For 18 point defects in crystals that contain aluminium, change in volume per atom, distance to the site's neighbours and density of states near the Fermi level were computed using LDA in GPAW 26.7.0, and the results are collected below.

| crystal | crystal structure | defect | change in volume (%) | mean distance to neighbours (Å) | DOS within 0.4 eV of the Fermi level (states/eV per atom) |
|---|---|---|---|---|---|
| AlIr | CsCl type | 12.5% Pb | 5.4 | 2.69 | 0.5 |
| Hf2Al3Au | R-3m | 12.5% Zr | 0.3 | 3.09 | 0.6 |
| ZrAl3 | I4/mmm | 16.7% Hg | 4.8 | 2.92 | 0.3 |
| Al10WMo | P312 | Pb-doped, cell of 36 atoms | 2.0 | 2.85 | 0.2 |
| LiAlPI | R3m | 25% Zn | 1.3 | 2.33 | 0.2 |
| MnAl | P4/mmm | 25% Ga | 0.2 | 2.60 | 0.6 |
| TiAlWC | P-3m1 | 25% Zn | -0.3 | 2.87 | 0.4 |
| Al3Ni5 | Cmmm | 20% Cu, −2% biaxial strain in the (001) plane | 1.3 | 2.54 | 0.5 |
| LiAl2Pd | Heusler | Mn-doped, cell of 32 atoms | -0.8 | 2.52 | 0.3 |
| BaAl4 | I4/mmm | Ga-doped, +1.5% biaxial strain in the (001) plane, cell of 25 atoms | -0.3 | 2.65 | 0.3 |
| AlNi | CsCl type | 25% Zn | -0.6 | 2.45 | 0.5 |
| TiTaAl6 | Cmmm | Sn-doped, +1.5% biaxial strain in the (001) plane, cell of 32 atoms | 0.6 | 2.86 | 0.3 |
| Al3InC3 | P-6m2 | Pb-doped, cell of 28 atoms | 0.4 | 2.14 | 0.3 |
| Cr2AlC | P6_3/mmc | 25% Ni | -0.4 | 1.95 | 0.7 |
| SrAl2 | cubic Laves | 25% Ba | 2.0 | 3.44 | 0.5 |
| Al3B5As8 | Cm | 10% Si | 2.5 | 2.32 | 0.1 |
| Al2Cu | I4/mcm | 25% Nb | 7.6 | 2.66 | 0.4 |
| Mg5Al3 | C2 | 20% Cd | -1.2 | 3.00 | 0.4 |

The distance to the site's neighbours ranges from 1.95 Å for Cr2AlC with 25% Ni to 3.44 Å for SrAl2 with 25% Ba. Within this set, the distance to the site's neighbours cannot be read off from the density of states near the Fermi level. Averaged over the 3 crystals that contain carbon, the distance to the site's neighbours is 2.32 Å, against 2.73 Å for the rest.